We calculated the estimated Vickers hardness and transverse speed of sound of 15 crystals that contain aluminium with SevenNet-0+D3(BJ) in SevenNet 0.13.0, and the table collects the results.

```
crystal      structure  estimated Vickers hardness (GPa)  transverse speed of sound (km/s)
Al5As4P            R3m                              5.19                              3.14
AlGa3B2P6           Pm                              5.17                              3.06
AlGa3In2Sb6       P3m1                              2.11                              1.61
AlGa3In2N6        P31m                             11.61                              3.57
Al2AsP           P-4m2                              4.88                              3.23
Al4GaSb2P3         R3m                              3.35                              2.46
Al2GaB3N6           Cm                             16.96                              5.27
AlIn2PN2            Cm                              4.26                              2.34
Al5Sb4As          Imm2                              2.93                              2.16
Al2Ga3InN6        P31m                             13.58                              4.06
AlIn4P5            R3m                              4.15                              2.51
Al3Ga4As7           P1                              4.50                              2.55
Al2SbAs           Pmm2                              3.27                              2.31
AlGa4As5           R3m                              4.19                              2.37
Al3As2P          I-4m2                              4.98                              3.16
```

Comparing any two crystals, the one with the higher estimated Vickers hardness usually has the higher transverse speed of sound too. The tendency does not hold for Al5As4P and Al2AsP. Although Al5As4P has the higher estimated Vickers hardness, 5.19 GPa compared with 4.88 GPa, its transverse speed of sound of 3.14 km/s is lower than the 3.23 km/s of Al2AsP. A mean transverse speed of sound of 3.81 km/s holds for the 4 crystals that contain nitrogen, against 2.60 km/s for the rest.